The table lists the densities of states near the Fermi level of 9 crystals that contain chromium, calculated with PBE in VASP 6.6.1. Before these calculations, all structures had been relaxed with PBEsol. Of the quantities shown, the mean atomic mass is the one set by the formula alone.

| crystal | DOS within 0.2 eV of the Fermi level (states/eV per atom) | mean atomic mass (u) |
|---|---|---|
| CrSi (P2_13) | 1.063 | 40.0 |
| CrP (Pnma) | 0.827 | 41.5 |
| CrFe3Si4 (R3) | 0.690 | 41.5 |
| YCrGe2 (Cmcm) | 0.626 | 71.5 |
| V2CrFe (P4/mmm) | 0.617 | 52.4 |
| La2CrNiO6 (R-3) | 0.580 | 48.5 |
| Cr2WP3 (P-6m2) | 0.550 | 63.5 |
| Zn2CrGe2 (Imm2) | 0.331 | 65.6 |
| LaCrAsS (P4/nmm) | 0.228 | 74.5 |

CrSi has the highest density of states near the Fermi level, 1.063 states/eV per atom, while LaCrAsS has the lowest, 0.228 states/eV per atom. Where the density of states near the Fermi level is higher, the mean atomic mass is usually lower. Compare YCrGe2 with La2CrNiO6: the density of states near the Fermi level is 0.626 states/eV per atom against 0.580 states/eV per atom, while the mean atomic mass is 71.5 u against 48.5 u, so YCrGe2 has the higher mean atomic mass despite the higher density of states near the Fermi level. The density of states near the Fermi level barely differs between YCrGe2 (0.626 states/eV per atom) and V2CrFe (0.617 states/eV per atom), while the mean atomic mass does: 71.5 u against 52.4 u.